Listed here are 18 crystals that contain tungsten together with their basal-plane phonon-limited resistivity at 300 K and shear modulus, which were obtained from PBEsol calculations in the unnamed code.

```
crystal	structure	basal-plane phonon-limited resistivity at 300 K (μΩ cm)	shear modulus (GPa)
Al3Ru3W2	P-6m2	95	72
ZrNb2WN4	P3m1	59	173
HfAlWC	P-6m2	51	119
Nb3W5	R32	49	77
TiAl6W	P4/mmm	44	97
TiTaAlW	P4mm	42	80
TiWN	I4_1md	35	130
TaW3	P4_2/mmc	26	113
W2SiC	P-6m2	25	178
ZrAlWC	P6_3mc	25	117
TaNb2WC2	P3m1	20	134
TiIr2W	P4/mmm	18	126
NbCo6W	P-6m2	17	146
NbAlWC	P-6m2	15	130
VWN2	P-6m2	14	246
PtWMo2	P4/mmm	13	131
WC	WC type	11	298
W3Mo2C5	P-6m2	9	287
```

Across the table, the basal-plane phonon-limited resistivity at 300 K ranges from 9 μΩ cm for W3Mo2C5 to 95 μΩ cm for Al3Ru3W2. There is a general tendency for the basal-plane phonon-limited resistivity at 300 K to be lower where the shear modulus is higher.

This does not hold for ZrNb2WN4 compared with ZrAlWC. With a higher shear modulus, 173 GPa versus 117 GPa, ZrNb2WN4 nonetheless has a higher basal-plane phonon-limited resistivity at 300 K, 59 μΩ cm versus 25 μΩ cm. A mean basal-plane phonon-limited resistivity at 300 K of 45 μΩ cm is found for the 6 entries that contain aluminium, while the remaining entries give 25 μΩ cm.